Calculations with MACE-MPA-0, carried out in MACE 0.3.16, provided the elastic constant C13, shear modulus and elastic constant C11 of the 9 crystals that contain nitrogen given in the table.

```
crystal     structure  C13 (GPa)  shear modulus (GPa)  C11 (GPa)
Zr2HfCN2       I4/mmm        127               167.20      492.8
Hf2Mo2CN3        P3m1        170               111.38      405.1
Al3In3P4N2       P3m1         54                31.10      116.3
Zr2HfCN2        P-3m1        161               159.84      473.3
ZrNbN            P3m1        118                61.67      307.5
Hf3Ge3N8          P-6         71                24.01      121.1
AlB3P2N2          R3m         93                72.93      277.8
TaNbN            P31m        217                98.81      426.1
CrMoCN           P3m1        259               146.23      518.6
```

Where the shear modulus is higher, the elastic constant C11 is mostly higher too. Counter to this tendency, the elastic constant C11 of Zr2HfCN2 (I4/mmm) (492.8 GPa) is lower than that of CrMoCN (518.6 GPa), even though the shear modulus of Zr2HfCN2 (I4/mmm) is higher (167.20 GPa vs 146.23 GPa). With 167.20 GPa, Zr2HfCN2 (I4/mmm) has the highest shear modulus of all crystals in the table, whereas the shear modulus of Hf3Ge3N8 is lowest, at 24.01 GPa. The mean shear modulus amounts to 146.16 GPa for the 4 crystals that contain carbon and to 57.70 GPa for all other crystals in the table.